Band gaps of crystals that contain chlorine

The table lists band gaps for 9 crystals that contain chlorine, calculated with revPBE in GPAW. The geometries are those obtained from an earlier relaxation with PBE. Unlike the other quantities, the mean atomic mass requires no calculation of the crystal. It is fixed by the formula.

| crystal | band gap (eV) | mean atomic mass (u) |
|---|---|---|
| Tl2GeI3Cl3 (R3m) | 0.3 | 107.60 |
| InTlGeI3Cl3 (R3m) | 0.3 | 97.65 |
| Mn2BiCl (P-6m2) | 0.2 | 88.58 |
| Cs2LaAgCl6 (Fm-3m) | 3.6 | 72.53 |
| Cs2RbLaCl6 (Fm-3m) | 4.9 | 70.29 |
| Ca2Cd2AsPCl2 (Pmm2) | 0.2 | 60.22 |
| Cd2P3Cl (C2/c) | 1.2 | 58.87 |
| LiInPCl (P-6m2) | 0.0 | 47.05 |
| ZnGaS2Cl (P2/m) | 0.9 | 46.93 |

Band gap and mean atomic mass do not follow each other in any evident way here. The largest value of band gap is found for Cs2RbLaCl6, the smallest for LiInPCl. The two values are 4.9 eV and 0.0 eV.